We calculated the band gaps of 12 crystals that contain caesium. The method was PBE. The calculations ran in CP2K. Structure relaxation was done separately, with PBEsol. Note the difference between the columns. The mean atomic mass follows from the formula, not from the calculations.

| crystal | structure | band gap (eV) | mean atomic mass (u) |
|---|---|---|---|
| Cs3AuTe | P6_3/mmc | 2.0 | 145 |
| Cs2SnI3Br3 | Fmm2 | 0.3 | 112 |
| Cs2Se3 | Cmc2_1 | 0.7 | 101 |
| CsInBrCl | P4mm | 2.6 | 91 |
| CsAgO | I4/mmm | 1.6 | 86 |
| CsCaBr3 | P6_3/mmc | 4.3 | 83 |
| Cs2InAuCl6 | P4/mmm | 0.0 | 79 |
| CsBSe3 | P2_1/c | 1.6 | 76 |
| CsTlGe2Cl6 | P4/mmm | 0.6 | 70 |
| CsRbSn2Cl6 | P4/mmm | 0.7 | 67 |
| CsKSnN2 | P-4m2 | 0.0 | 64 |
| CsCdF3 | cubic perovskite | 3.4 | 60 |

Averaged over the 3 crystals that contain tin, the band gap is 0.3 eV. Averaged over the others, it is 1.9 eV. Compare the band gap with the mean atomic mass. No clear pattern appears.